For 9 films with (11-20) faces that contain phosphorus, the ionisation energy and electron affinity were calculated with HSE06 using VASP 6.6.1, and the results are collected below. Before the property calculations, each structure was relaxed with PBE.

| crystal | crystal structure | film | ionisation energy (eV) | electron affinity (eV) |
|---|---|---|---|---|
| GaIn2SbP2(11-20) | P3m1 | 6.4 Å | 5.40 | 4.3 |
| Al3As2P(11-20) | P3m1 | 6.0 Å | 5.90 | 4.9 |
| AlGa2SbP2(11-20) | P3m1 | 6.1 Å | 5.58 | 4.7 |
| Al4AsP3(11-20) | R3m | 5.9 Å | 5.97 | 4.9 |
| GaIn2As2P(11-20) | P3m1 | 8.4 Å | 5.48 | 3.8 |
| AlIn2P3(11-20) | P3m1 | 4.1 Å | 6.07 | 3.4 |
| In3SbP2(11-20) | P3m1 | 4.4 Å | 5.59 | 3.4 |
| Al4SbAsP2(11-20) | R3m | 8.1 Å | 5.58 | 4.0 |
| In2PN(11-20) | P3m1 | 3.9 Å | 5.93 | 3.5 |

Knowing the ionisation energy of a crystal here says little about its electron affinity. AlGa2SbP2(11-20) and In3SbP2(11-20) have nearly the same ionisation energy, 5.58 eV and 5.59 eV, but their electron affinity differs clearly, 4.7 eV against 3.4 eV.